### Crystals of three elements and their volume per atom, density of states near the Fermi level and formation energy

Set out below are the volume per atom, density of states near the Fermi level and formation energy of 15 crystals of three elements. Every value was calculated with Quantum ESPRESSO, using PBEsol.

\begin{tabular}{lrrr}
\hline
crystal & volume per atom (Å³) & DOS within 0.2 eV of the Fermi level (states/eV per atom) & formation energy (eV/atom) \\
\hline
TiTaMo2 (Cmm2) & 15.99 & 1.09 & -0.04 \\
TiNb2Ru3 (P4/mmm) & 14.98 & 0.95 & -0.37 \\
VAlGe2 (R3m) & 16.22 & 0.73 & 0.12 \\
AgInTe2 (R-3m) & 26.06 & 0.54 & -0.17 \\
ZrMoN2 (R-3m) & 10.74 & 0.53 & -1.14 \\
Ta2W2Mo (Cm) & 16.27 & 0.50 & -0.09 \\
Al4CuIr (P4/mmm) & 16.54 & 0.42 & -0.33 \\
Hf2Ti3N5 (R-3m) & 10.17 & 0.37 & -1.93 \\
Ti2VC3 (I4/mmm) & 9.47 & 0.35 & -0.79 \\
Co2RuSi6 (P-3m1) & 13.21 & 0.35 & -0.48 \\
Zr5CN4 (R-3m) & 11.98 & 0.33 & -1.78 \\
Hg2Pb3Te5 (C2/m) & 30.67 & 0.31 & -0.21 \\
TaNb2P3 (P-6m2) & 15.53 & 0.20 & -1.07 \\
HfTiC2 (I4\_1/amd) & 11.15 & 0.15 & -0.91 \\
Ga2CO (P3m1) & 12.33 & 0.12 & -0.48 \\
\hline
\end{tabular}

A larger volume per atom tends to accompany a higher formation energy in this table. Compare Zr5CN4 with Ti2VC3: the volume per atom is larger for Zr5CN4 (11.98 Å³, against 9.47 Å³), whereas the formation energy is lower (−1.78 eV/atom, against −0.79 eV/atom).